This table gives calculated Fermi velocity and lattice parameter a for 17 crystals with the rock-salt structure. The method is LAK, and the program is VASP.

| crystal | mean Fermi velocity (×10⁵ m/s) | a (Å) |
|---|---|---|
| HfN | 10.951 | 4.548 |
| ZrN | 10.229 | 4.628 |
| GaAs | 8.951 | 5.406 |
| NbN | 8.640 | 4.454 |
| YSe | 8.467 | 5.830 |
| NbC | 8.414 | 4.512 |
| ZrP | 8.144 | 5.333 |
| ZrS | 7.984 | 5.284 |
| YTe | 7.910 | 6.249 |
| AlAs | 7.440 | 5.282 |
| ZrO | 7.234 | 4.637 |
| TiN | 7.191 | 4.274 |
| LaTe | 6.594 | 6.600 |
| AlP | 6.214 | 5.038 |
| VH | 2.663 | 3.962 |
| EuO | 1.368 | 5.118 |
| SmO | 1.362 | 5.117 |

HfN has the highest Fermi velocity in the table, 10.951 ×10⁵ m/s, and SmO has the lowest, at 1.362 ×10⁵ m/s. No clear connection between the Fermi velocity and the lattice parameter a appears among these crystals. The Fermi velocity hardly separates YSe from NbC (8.467 ×10⁵ m/s against 8.414 ×10⁵ m/s). Their lattice parameters a, 5.830 Å and 4.512 Å, differ clearly.